This table collects calculated volume per atom, effective hole mass and minimum direct gap for 9 crystals of space group R3c. The calculations used PBEsol and were carried out in VASP.

| crystal | volume per atom (Å³) | hole mass (mₑ) | minimum direct gap (eV) |
|---|---|---|---|
| YGaO3 | 11.2 | 2.412 | 3.9 |
| LaScO3 | 13.2 | 1.066 | 4.2 |
| Ag3AsO3 | 13.8 | 1.157 | 2.2 |
| Cu3AsS3 | 17.1 | 0.617 | 1.4 |
| Ag3SbS3 | 21.3 | 0.422 | 1.0 |
| CsPbF3 | 21.7 | 0.545 | 3.3 |
| Li3BiSe3 | 21.8 | 0.710 | 2.3 |
| Ag3AsSe3 | 22.2 | 0.343 | 0.9 |
| In3SbS3 | 24.6 | 0.703 | 1.1 |

Across the table, In3SbS3 is at the top end of the volume per atom range with 24.6 Å³, and YGaO3 is at the bottom end with 11.2 Å³. Ranked by minimum direct gap, the crystals largely fall in the reverse order in volume per atom, but the match is not exact. Compare CsPbF3 and Ag3AsO3: the minimum direct gap is 3.3 eV for CsPbF3 and 2.2 eV for Ag3AsO3, so CsPbF3 has the larger minimum direct gap. Its volume per atom is nevertheless larger, at 21.7 Å³ against 13.8 Å³. Splitting the table, the 3 crystals that contain oxygen give a mean volume per atom of 12.7 Å³ and the others a mean of 21.4 Å³.